Calculated band gaps of crystals that contain oxygen

Using WC as implemented in Quantum ESPRESSO, the band gaps were calculated for 11 crystals that contain oxygen. The results are shown below. The crystal structures used here had been relaxed beforehand with PBE. No calculation is needed for the mean atomic mass, which is determined by the formula alone.

| crystal | structure | mean atomic mass (u) | band gap (eV) |
|---|---|---|---|
| LuY3O6 | R3 | 53.77 | 4.4 |
| HfO2 | rutile | 70.16 | 3.9 |
| NaZr2BiO6 | Amm2 | 51.04 | 3.2 |
| BaTiO3 | R3m | 46.64 | 2.6 |
| HfTiPb2O6 | P4/mmm | 73.68 | 2.2 |
| NbSbO5 | Cc | 42.09 | 2.1 |
| SrTiO3 | I4/mcm | 36.70 | 1.9 |
| TaAsO4 | Cmcm | 53.31 | 1.8 |
| AuSbO2 | P4mm | 87.68 | 0.0 |
| LaFeAsO | P4/nmm | 71.42 | 0.0 |
| TiO | P-62m | 31.93 | 0.0 |

For this set, the band gap and the mean atomic mass appear to be unrelated.

As a rule, WC underestimates band gaps compared with measurement.